This brief records the elastic constant C33, elastic constant C13 and Young's modulus calculated for 10 crystals of space group I4/mcm. All values came from PBEsol calculations run in VASP.

```
crystal  C33 (GPa)  C13 (GPa)  Young's modulus (GPa)
Cr2B           528     206.61                 495.25
Ti2Fe          270      98.41                  65.39
SrSe2           76      25.00                  66.17
KAgF4           52      22.02                  27.59
SrTe2           53      20.65                  53.30
AlTlSe2         97      18.44                  43.02
GaTlSe2         92      18.23                  42.09
InTlS2          98      17.53                  39.55
InTlSe2         79      17.53                  38.23
NaGaTe2         74      10.77                  28.07
```

Where the Young's modulus was higher, the elastic constant C13 was usually higher too. Against this, GaTlSe2 had a higher Young's modulus than KAgF4 (42.09 GPa and 27.59 GPa), while its elastic constant C13 was lower (18.23 GPa and 22.02 GPa). Cr2B had the highest Young's modulus, at 495.25 GPa, and KAgF4 the lowest, at 27.59 GPa. The series AlTlSe2 43.02 GPa, GaTlSe2 42.09 GPa, InTlSe2 38.23 GPa differed in one element only, taken down a group, and the Young's modulus dropped at each step.